Calculated band gaps for 14 crystals of space group Cm follow. Method: LDA, program: CP2K. Structures were relaxed beforehand with PBEsol. The mean atomic mass column comes from the chemical formula, not from the calculations. Band gaps calculated with LDA usually fall short of measured band gaps. Not all of these crystals are known to be makeable. Some are purely hypothetical, and these calculations cannot tell which can be made.

```
crystal       mean atomic mass (u)  band gap (eV)
Mn2CuAsSe4                      71          0.270
Al4Co3                          41          0.000
AlIn2Sb2P                       89          0.189
Al2In2As3P                      67          0.711
GePb2C                         125          0.000
Cd5HgTe5S                      119          0.149
CoH2O2                          19          0.000
Fe2CoNiB2                       42          0.000
AlIn2As3                        80          0.171
Al2Ga3Sb3As2                    78          0.270
Al2GaBSb2As2                    66          0.157
Si3C                            24          0.000
MgZn2O3                         34          1.264
MnCdTeSe                        93          0.292
```

In this set, band gap does not follow mean atomic mass in any clear way. Compare Al2In2As3P and Al2GaBSb2As2: mean atomic mass nearly equal at 67 u and 66 u, band gap well apart at 0.711 eV and 0.157 eV. Mean band gap: 0.000 eV for the 3 crystals that contain cobalt, 0.316 eV for the rest.